Below are minimum direct gap, electron affinity and ionisation energy for 7 films that contain selenium. The values come from PBEsol calculations run in VASP 6.6.1. These calculations used structures already relaxed with r2SCAN.

| crystal | crystal structure | film | minimum direct gap (eV) | electron affinity (eV) | ionisation energy (eV) |
|---|---|---|---|---|---|
| Cd3Hg2Se2S3(11-20) | R3m | 8.6 Å | 1.10 | 4.6 | 5.678 |
| Cd3Se2S(100) | I-4m2 | 4.3 Å | 1.90 | 3.9 | 5.775 |
| MgCdSe2(11-20) | R3m | 10.8 Å | 1.80 | 4.1 | 5.921 |
| Pb5Se2S3(010) | Immm | 12.2 Å | 1.17 | 3.4 | 4.515 |
| Pb7SeS6(100) | C2/m | 8.6 Å | 0.69 | 4.0 | 4.657 |
| Ge2SnTe2Se(11-20) | P3m1 | 8.4 Å | 0.90 | 4.1 | 4.851 |
| HfSe2(001) | P2_1/c | 6.6 Å | 1.43 | 4.8 | 6.156 |

The table shows a tendency: a higher ionisation energy goes mostly with a larger electron affinity. The tendency does not always hold. For Cd3Se2S(100), the ionisation energy is higher than for Ge2SnTe2Se(11-20) (5.775 eV against 4.851 eV), and still its electron affinity is smaller (3.9 eV against 4.1 eV). 4.8 eV for HfSe2(001) is the largest electron affinity listed. The smallest is 3.4 eV, for Pb5Se2S3(010).